The table below lists the density of states near the Fermi level, density and maximum zone-centre phonon frequency without LO shift of 10 crystals of space group I4/mmm, all calculated with PBEsol in SIESTA.

\begin{tabular}{lrrr}
\hline
crystal & DOS within 0.2 eV of the Fermi level (states/eV per atom) & density (g/cm³) & max. phonon at Γ, no LO shift (cm⁻¹) \\
\hline
NbGe3 & 0.76 & 7.52 & 195 \\
ZrAu2 & 0.56 & 14.83 & 196 \\
NbGe2 & 0.31 & 8.17 & 223 \\
Ga4Ni & 0.41 & 6.72 & 250 \\
NbGa3 & 0.16 & 8.04 & 255 \\
CaAl2 & 0.47 & 2.41 & 270 \\
TiNbAl2 & 0.67 & 5.02 & 319 \\
Pt2Si & 0.25 & 15.09 & 351 \\
Mg2HgO3 & 0.04 & 7.16 & 542 \\
Ca2CdH6 & 0.02 & 3.35 & 1376 \\
\hline
\end{tabular}

- Ca2CdH6 has the highest maximum zone-centre phonon frequency without LO shift in the table, 1376 cm⁻¹, and NbGe3 the lowest maximum zone-centre phonon frequency without LO shift, 195 cm⁻¹.
- Where the density of states near the Fermi level is higher, the maximum zone-centre phonon frequency without LO shift is usually lower.
- The trend is not without exceptions. The density of states near the Fermi level of TiNbAl2 is higher than that of NbGe2, 0.67 states/eV per atom compared with 0.31 states/eV per atom, but the maximum zone-centre phonon frequency without LO shift of TiNbAl2 is higher: 319 cm⁻¹ against 223 cm⁻¹.